### Maximum atomic spin moment and maximum gap near the Fermi level for a set of point defects in crystals that contain zinc

Below are the maximum atomic spin moment and maximum gap near the Fermi level of 13 point defects in crystals that contain zinc. All values come from calculations with PBE0 in VASP 6.6.1. Before these calculations, the structures had been relaxed with PBE.

\begin{tabular}{lrrrr}
\hline
crystal & crystal structure & defect & max. spin moment of an atom (μB) & max. gap near the Fermi level (eV) \\
\hline
Zn3Cd3TeSe3S2 & P31m & Cd vacancy, cell of 35 atoms & 0.37 & 1.323 \\
ZnCdO2 & P3m1 & Mn-doped, cell of 36 atoms & 4.50 & 1.225 \\
ZnCd2SeS2 & P3m1 & 12.5\% As & 0.30 & 1.085 \\
HfZnSb2 & R3m & Cu interstitial, cell of 29 atoms & 0.30 & 1.312 \\
ZnS & P6\_3mc & Sb-doped, cell of 32 atoms & 0.29 & 1.510 \\
MnZn2Te3 & Imm2 & Bi-doped, cell of 36 atoms & 4.45 & 1.227 \\
MgZnO2 & P3m1 & N-doped, cell of 32 atoms & 0.56 & 2.133 \\
ZnCdTe2 & P3m1 & 5.56\% As & 0.14 & 1.141 \\
Zn2SeS & P3m1 & Zn vacancy (next to 1 S and 3 Se), cell of 35 atoms & 0.29 & 2.016 \\
MgZn2O3 & P6\_3mc & N-doped, cell of 36 atoms & 0.57 & 1.964 \\
Mg2Zn2CdO5 & R3m & Mg vacancy (site 1 of 2), cell of 29 atoms & 0.55 & 1.112 \\
MnZnS2 & Cm & Zn interstitial, cell of 33 atoms & 4.41 & 1.603 \\
Ca4ZnO5 & I4/m & 8.33\% Ga & 0.34 & 2.197 \\
\hline
\end{tabular}

No clear connection between the maximum atomic spin moment and the maximum gap near the Fermi level can be read from this table. A mean maximum gap near the Fermi level of 1.177 eV is found for the 5 crystals that contain cadmium, against 1.745 eV for the remaining ones.